Table of band gap, ionisation energy and electron affinity for films with (110) faces

The following table holds calculated band gap, ionisation energy and electron affinity for 6 films with (110) faces. The calculations used PW91 and were run in GPAW 26.7.0. The crystal structures had been relaxed beforehand with r2SCAN.

\begin{tabular}{lrrrrr}
\hline
crystal & crystal structure & film & band gap (eV) & ionisation energy (eV) & electron affinity (eV) \\
\hline
SrCaOsH6(110) & F-43m & 10.4 Å & 1.84 & 3.97 & 2.1 \\
ZrGeTe4(110) & Cmc2\_1 & 11.6 Å & 0.46 & 4.58 & 4.1 \\
AlSb(110) & zinc blende & 8.8 Å & 0.90 & 4.76 & 3.9 \\
CdGeAs2(110) & I-42d & 4.3 Å & 0.94 & 5.22 & 4.3 \\
TiO2(110) & rutile & 6.5 Å & 2.43 & 7.51 & 5.1 \\
SiGeO4(110) & C222\_1 & 10.0 Å & 3.80 & 7.86 & 4.1 \\
\hline
\end{tabular}

- The band gap and the ionisation energy mostly rise together: crystals with a larger band gap usually show a higher ionisation energy.
- SrCaOsH6(110) and AlSb(110) depart from this pattern. The band gap is larger for SrCaOsH6(110) (1.84 eV) than for AlSb(110) (0.90 eV), yet the ionisation energy of SrCaOsH6(110), at 3.97 eV, is lower than the 4.76 eV found for AlSb(110).
- With 3.80 eV, SiGeO4(110) has the largest band gap of all, while the band gap of ZrGeTe4(110), 0.46 eV, is the smallest in the table.